# Shear modulus, density and bulk modulus of crystals of space group Pm

This exercise uses 13 crystals of space group Pm. Their shear modulus, density and bulk modulus come from calculations with PET-MAD-S 1.6+D3(BJ) in UPET.

```
crystal,shear modulus (GPa),density (g/cm³),bulk modulus (GPa)
Cd3HgSe3S,13.61,6.05,53.0
GaInS2,20.03,4.37,34.9
Mg2CdHgI8,5.73,4.75,12.6
Bi4Sb4Te5Se6S,18.64,6.80,32.3
Cd3HgSe2S2,14.42,5.88,55.7
Al3GaInAs5,36.43,4.51,66.5
Bi4S4Br3Cl,12.29,6.33,23.3
GaIn3Te4,14.53,5.66,25.7
AlIn5P6,32.27,4.46,68.9
TaSbO5,67.80,6.66,196.4
In4Se3S,20.83,5.84,32.9
NbAlAs2Br2,13.18,4.83,27.1
Bi3SbTe3Se3,17.34,7.27,32.2
```

Of all the crystals, Bi3SbTe3Se3 has the highest density. It is 7.27 g/cm³. At the other end stands GaInS2, with 4.37 g/cm³. Is the density related to the bulk modulus here? The table shows no clear link. On average, the density is 6.91 g/cm³ for the crystals that contain antimony, of which there are 3. It is 5.27 g/cm³ for the rest.